Gap between filled and empty levels, defect formation energy and maximum shift of a host atom for a set of point defects in crystals that contain molybdenum

Below are gap between filled and empty levels, defect formation energy and maximum shift of a host atom of 9 point defects in crystals that contain molybdenum, calculated with rVV10 using the unnamed plane-wave code.

```
crystal     crystal structure                                            defect  gap between filled and empty levels (eV)  defect formation energy (eV)  max. shift of a host atom (Å)
W3MoS8                  P-6m2         W vacancy (site 2 of 2), cell of 35 atoms                                     0.069                          5.15                          0.334
WMo3Te4Se4               P3m1                  W interstitial, cell of 37 atoms                                     0.000                          3.47                          1.467
MoTeS                      Cm         S vacancy (site 2 of 3), cell of 26 atoms                                     0.356                          2.99                          0.074
WMoSe3S                Pmn2_1        Se vacancy (site 3 of 3), cell of 23 atoms                                     0.306                          2.84                          0.070
WMo3Te8                  Pmm2        Te vacancy (site 3 of 4), cell of 23 atoms                                     0.157                          2.72                          0.103
Mo4Te5S3                   Cm        Te vacancy (site 2 of 5), cell of 23 atoms                                     0.000                          2.48                          0.089
W4MoS10                    Cm                  H interstitial, cell of 31 atoms                                     0.000                          1.79                          0.083
MoSeS                    Pnma                Se-on-S antisite, cell of 24 atoms                                     0.800                          0.58                          0.039
WMoTe2Se2                P3m1  Mo-on-W antisite (site 1 of 2), cell of 36 atoms                                     0.492                         -0.54                          0.008
```

The maximum shift of a host atom is largest for the W interstitial in WMo3Te4Se4 and smallest for the Mo-on-W antisite in WMoTe2Se2, at 1.467 Å and 0.008 Å respectively. Crystals with a larger gap between filled and empty levels mostly have a smaller maximum shift of a host atom.

Compare the W vacancy in W3MoS8 with the Te vacancy in Mo4Te5S3. The W vacancy in W3MoS8 has the larger gap between filled and empty levels, 0.069 eV against 0.000 eV, and still its maximum shift of a host atom of 0.334 Å is larger than the 0.089 Å of the Te vacancy in Mo4Te5S3. Averaged over the 6 crystals that contain sulfur, the maximum shift of a host atom is 0.115 Å. The remaining crystals average 0.526 Å.

These are neutral defects, and their energies take the pure elements as the source and sink of atoms.